### Summary of distance to the site's neighbours, maximum gap near the Fermi level and change in volume per atom in point defects in crystals that contain gallium

Here we give calculated distance to the site's neighbours, maximum gap near the Fermi level and change in volume per atom for 10 point defects in crystals that contain gallium. All values come from PBEsol runs in VASP.

| crystal | crystal structure | defect | mean distance to neighbours (Å) | max. gap near the Fermi level (eV) | change in volume (%) |
|---|---|---|---|---|---|
| Al2GaIn2P5 | R3m | Sb-doped, cell of 30 atoms | 2.607 | 1.2 | 1.8 |
| Al2Ga3InP6 | Pmm2 | 16.7% S | 2.382 | 1.1 | 0.2 |
| Al2Ga3InN6 | P3m1 | C-doped, cell of 36 atoms | 2.005 | 1.2 | 0.3 |
| GaIn3P4 | R3m | 6.25% Se | 2.651 | 0.3 | 1.6 |
| Al2GaAsP2 | Imm2 | Mg-doped, cell of 30 atoms | 2.525 | 1.2 | 1.0 |
| GaAlN2 | P3m1 | O-doped, cell of 32 atoms | 1.986 | 2.3 | 1.1 |
| ScAlGaN3 | I4mm | Zn-doped, −2% biaxial strain in the (001) plane, cell of 30 atoms | 2.210 | 0.7 | 1.4 |
| Al3Ga2P4N | Cm | Sn-doped, cell of 30 atoms | 2.477 | 1.0 | 1.5 |
| GaInO3 | R32 | 12.5% Zn | 2.137 | 1.6 | -1.1 |
| Sc2Al3GaN6 | Amm2 | 16.7% C | 2.141 | 1.3 | 2.1 |

Of all entries, O-doped GaAlN2 has the largest maximum gap near the Fermi level, at 2.3 eV, and GaIn3P4 with 6.25% Se the smallest, at 0.3 eV. As the maximum gap near the Fermi level rises, the distance to the site's neighbours mostly drops, though not in every case. Sb-doped Al2GaIn2P5 runs against this trend: its maximum gap near the Fermi level is larger than that of Zn-doped ScAlGaN3 (1.2 eV against 0.7 eV), yet its distance to the site's neighbours, at 2.607 Å, is larger than the 2.210 Å of Zn-doped ScAlGaN3. Mean maximum gap near the Fermi level: 1.0 eV for the 5 crystals that contain phosphorus, 1.4 eV for the others.